## On the lattice parameter a, band gap and lattice parameter b of crystals of space group P2/m that contain tellurium

The table below collects the lattice parameter a, band gap and lattice parameter b of 10 crystals of space group P2/m that contain tellurium, all of them calculated with r2SCAN+D3(BJ) in the unnamed plane-wave code.

```
crystal     a (Å)  band gap (eV)  b (Å)
BiSbTe3     7.522            0.5   4.33
Bi4Te4SeS   7.410            0.6   4.28
Sb4Te4SeS   7.230            0.2   4.17
Bi4Te3S3    7.156            0.4   4.20
Sb4Te3S3    6.911            0.0   4.09
As4Te4SeS   6.792            0.7   3.92
ZrHfTe2Se2  6.581            0.0   3.87
HfPtTe2Se2  6.444            0.0   3.84
HfPtTe4     6.442            0.0   4.01
TaPtTe4     6.164            0.0   3.88
```

A tendency can be seen between the two properties, in that a larger lattice parameter a usually comes with a larger band gap. The tendency does not hold everywhere. Compared with As4Te4SeS, Sb4Te4SeS has the larger lattice parameter a (7.230 Å against 6.792 Å) but a band gap that is smaller, 0.2 eV against 0.7 eV.

Moving down a group of the periodic table, with all else kept the same, the band gap does not change in one direction: As4Te4SeS 0.7 eV, Sb4Te4SeS 0.2 eV, Bi4Te4SeS 0.6 eV. A mean band gap of 0.5 eV is found for the 3 crystals that contain bismuth, and of 0.1 eV for the rest.